Densities of states near the Fermi level, calculated with PBE in CP2K, for 18 crystals that contain arsenic. Values are below. Before these runs, all structures were relaxed with PBEsol. Not computed: mean atomic mass. It is fixed by the formula.

```
crystal,DOS within 0.2 eV of the Fermi level (states/eV per atom),mean atomic mass (u)
HgRuAs2 (R3m),0.81,112.88
KFe2As2 (I4/mmm),0.77,60.13
ZnRuAs2 (R3m),0.73,79.07
Mg2AsTe2 (P6_3/mmc),0.67,75.75
VCrAs2 (P-3m1),0.59,63.20
Mn2CuAgAs2 (P-4m2),0.56,71.86
Mg3Pd3As4 (P-43m),0.54,69.19
CdCoAs (P4/nmm),0.53,82.09
Mg3Pt3As4 (P-43m),0.52,95.78
WSbAs3 (R-3c),0.48,106.07
NiAs2 (Pnnm),0.41,69.51
MnPd2As (Heusler),0.38,85.67
GaCuPtAs (P3m1),0.36,100.82
LaCrAsO (P4/nmm),0.31,70.46
LiZrSiAs (P4/nmm),0.19,50.29
AlWAs (I4mm),0.16,95.25
Ta2AsP (P-6m2),0.14,116.95
GaInAsN (P3m1),0.11,68.37
```

Checked mean atomic mass against density of states near the Fermi level. No clear relation in this set. The density of states near the Fermi level of HgRuAs2 is the highest here, 0.81 states/eV per atom. That of GaInAsN is the lowest, 0.11 states/eV per atom.